## Calculated minimum direct gap, lattice parameter c and volume per atom, crystals of space group I-4m2 that contain phosphorus

Runs in GPAW with WC gave the minimum direct gap, lattice parameter c and volume per atom of the 11 crystals of space group I-4m2 that contain phosphorus listed in the table.

```
crystal    minimum direct gap (eV)   c (Å)  volume per atom (Å³)
Ga2BAsP2                      0.40  16.168                18.008
Al3Sb2P                       0.81  17.719                25.929
Al2BAsP2                      0.70  16.283                17.994
AlGa2P3                       1.71  16.417                20.564
AlIn2Sb2P                     0.22  18.538                29.341
Al3SbP2                       1.15  17.042                23.077
Ga3As2P                       0.72  16.824                22.180
AlB2AsP2                      0.58  15.211                14.998
In3AsP2                       0.21  17.785                26.183
Al3P2N                        0.82  14.919                16.493
Al3AsP2                       1.75  16.615                21.273
```

Crystals with a larger lattice parameter c mostly had a larger volume per atom as well. Against this tendency, the volume per atom of Al2BAsP2 (17.994 Å³) was smaller than that of Ga2BAsP2 (18.008 Å³), even though Al2BAsP2 had the larger lattice parameter c (16.283 Å against 16.168 Å). Averaged over the 3 crystals that contain antimony, the lattice parameter c was 17.766 Å, against 16.278 Å for the rest. AlIn2Sb2P came out with the largest lattice parameter c (18.538 Å), while Al3P2N had the smallest lattice parameter c (14.919 Å).